## Table of electron affinity, ionisation energy and minimum direct gap: films that contain germanium

The table below lists the electron affinity, ionisation energy and minimum direct gap of 8 films that contain germanium, all calculated with PW91 in GPAW. Before these calculations, all structures were relaxed with PBEsol.

```
crystal,crystal structure,film,electron affinity (eV),ionisation energy (eV),minimum direct gap (eV)
GeSnO4(010),Cmmm,6.6 Å,6.3,7.61,1.34
GeTe2O6(010),P2_1/c,13.8 Å,4.3,6.82,2.56
Ge3N4(0001),P6_3/m,7.7 Å,5.1,5.99,0.85
Si2GeC(100),Pmn2_1,10.2 Å,4.6,4.90,0.73
GeTe(11-20),R3m,8.3 Å,4.1,4.65,0.72
Sc2GeTe3Se(100),Imm2,8.6 Å,4.2,4.64,0.59
Si3Ge2Sn(010),Imm2,"8.1 Å, H-capped",3.6,4.48,0.89
Si3GeSn2(010),Imm2,"8.3 Å, H-capped",3.6,4.36,0.77
```

Splitting the table, the 3 crystals that contain silicon average 3.9 eV in electron affinity, and the rest average 4.8 eV. On the whole, crystals with a larger electron affinity also have a higher ionisation energy. The tendency is not without exceptions. Ge3N4(0001) goes against this: its electron affinity is larger than that of GeTe2O6(010) (5.1 eV against 4.3 eV), yet its ionisation energy is lower (5.99 eV against 6.82 eV).